**Crystals of three elements and their longitudinal speed of sound and density**

Here are 17 crystals of three elements. The columns show longitudinal speed of sound and density. These are calculated values. The method is PET-OMat-S, and the program is UPET.

```
crystal    structure  longitudinal speed of sound (km/s)  density (g/cm³)
MnCoPt6       P4/mmm                               4.107            17.90
Ta5SiB2       I4/mcm                               5.828            14.03
Ta2AsP            Pc                               5.343            11.60
Ta2NbC3          P-6                               6.110            11.02
MnPd2Ru         Pmmm                               4.971            10.45
CoNiPd2         Cmmm                               4.921            10.38
CoAuSn2         P3m1                               3.597            10.19
Co2Ni3Cu2         Cm                               5.627             9.02
HfTi2N3       I4/mmm                               7.357             8.38
Pd2SiGe       P2_1/c                               4.811             8.20
In3Cu4Sn        Pmm2                               3.564             8.16
Nb3IrSi4          Pm                               5.737             7.97
ZrNiGe2       P4/nmm                               5.136             7.50
Zr4CN3          C2/m                               7.748             7.03
ZrNbSi2       Pmc2_1                               6.874             6.03
Ga2InSb3        P3m1                               3.591             5.32
YScN2           Imma                               8.192             5.10
```

Among these crystals, YScN2 has the highest longitudinal speed of sound. In3Cu4Sn has the lowest one. There is no clear trend between the longitudinal speed of sound and the density. High and low values are mixed. The longitudinal speed of sound of Ta5SiB2 is 5.828 km/s. The longitudinal speed of sound of Nb3IrSi4 is 5.737 km/s, nearly the same. The density is 14.03 g/cm³ for Ta5SiB2 and 7.97 g/cm³ for Nb3IrSi4. 3 of the crystals contain nitrogen. Their mean longitudinal speed of sound is 7.766 km/s. For the others it is 5.016 km/s.